**Calculated mean nearest-neighbour distance and density in crystals of space group P-4m2**

Calculations with MACE-MPA-0 in MACE gave mean nearest-neighbour distance and density for 17 crystals of space group P-4m2. The table collects the results. The mean atomic mass is not a calculated result. It follows from the formula.

| crystal | mean atomic mass (u) | mean nearest-neighbour distance (Å) | density (g/cm³) |
|---|---|---|---|
| Hf2GeSnO8 | 56 | 1.86 | 3.38 |
| Si3Ge4Sn | 62 | 2.45 | 4.39 |
| RbVCuN2 | 46 | 2.19 | 4.51 |
| ZnCdSeS | 72 | 2.48 | 4.82 |
| MgNiTe2 | 85 | 2.59 | 4.86 |
| AlCuTe2 | 86 | 2.62 | 5.08 |
| ZrHfS4 | 66 | 2.54 | 5.30 |
| NbVO4 | 35 | 2.04 | 5.61 |
| Nb2Al3Co3 | 55 | 2.65 | 6.65 |
| ScZnTlC2 | 68 | 2.30 | 6.87 |
| La2ZnNiSb4 | 111 | 2.95 | 7.27 |
| ScTaO4 | 48 | 2.03 | 7.45 |
| ZrHf2TiO8 | 52 | 2.03 | 7.75 |
| Hf2TiNbO8 | 52 | 2.01 | 7.91 |
| Mn3SnN | 60 | 2.15 | 7.92 |
| NbBiO4 | 61 | 2.17 | 8.04 |
| TiTa3Co8 | 89 | 2.50 | 11.60 |

The mean nearest-neighbour distance and the mean atomic mass tend to rise together in this table. Compare Nb2Al3Co3 with ScZnTlC2. The mean nearest-neighbour distance of Nb2Al3Co3 is larger: 2.65 Å against 2.30 Å. The mean atomic mass of Nb2Al3Co3 is lower: 55 u against 68 u. The crystals AlCuTe2 and Nb2Al3Co3 have nearly the same mean nearest-neighbour distance, 2.62 Å and 2.65 Å. Their mean atomic mass differs clearly, with 86 u for AlCuTe2 and 55 u for Nb2Al3Co3.